# Calculated values of minimum direct gap and effective hole mass across crystals of two elements

The table below lists the calculated minimum direct gap and effective hole mass of 6 crystals of two elements. All values were obtained with LDA in SIESTA 5.4.2. All structures had previously been relaxed with PBE+D3(BJ), a different method from the one used for the properties.

| crystal | minimum direct gap (eV) | hole mass (mₑ) |
|---|---|---|
| GeP (C2/m) | 0.35 | 0.168 |
| GaS (P6_3/mmc) | 1.51 | 0.369 |
| Sb2Se3 (Pnma) | 0.81 | 0.409 |
| HfS2 (CdI2 type) | 1.62 | 0.596 |
| Bi2S3 (Pnma) | 1.20 | 1.282 |
| PbO (Pmn2_1) | 1.76 | 3.008 |

There is a broad tendency for the effective hole mass to be larger in crystals whose minimum direct gap is larger. Compare GaS with Sb2Se3. The minimum direct gap is larger for GaS (1.51 eV against 0.81 eV), but the effective hole mass of GaS is smaller (0.369 mₑ against 0.409 mₑ).